Computed minimum direct gaps for crystals that contain tungsten

This entry gives the calculated minimum direct gaps for 15 crystals that contain tungsten, obtained with PBE in CP2K. A separate method, PBEsol, supplies the relaxed crystal structures used here. The formula gives the mean atomic mass directly. It is not an outcome of the calculations.

| crystal | mean atomic mass (u) | minimum direct gap (eV) |
|---|---|---|
| Mg6WTeO12 (R-3) | 32.5 | 3.5 |
| TiWH2O6 (R3) | 33.0 | 2.5 |
| WSO6 (P42_12) | 39.0 | 0.6 |
| TiWO5 (Pmn2_1) | 44.5 | 1.5 |
| HfWH2O6 (R-3) | 46.0 | 2.7 |
| K2WO4 (C2/m) | 46.6 | 4.9 |
| WMoO6 (P2_1/m) | 47.0 | 0.2 |
| BaMgWMoO8 (I-4) | 47.5 | 3.3 |
| Li2WSnS6 (R3) | 50.9 | 0.6 |
| WTeO6 (P4/mmm) | 50.9 | 1.0 |
| BaSrWMoO8 (I-4) | 52.7 | 4.1 |
| WO3 (ReO3 type) | 58.0 | 1.8 |
| Ba2ZnWO6 (Fm-3m) | 62.0 | 3.2 |
| WSnS5 (C2) | 66.1 | 0.3 |
| WPb2O5 (C2/m) | 84.8 | 3.1 |

Knowing the minimum direct gap of a crystal here says little about its mean atomic mass.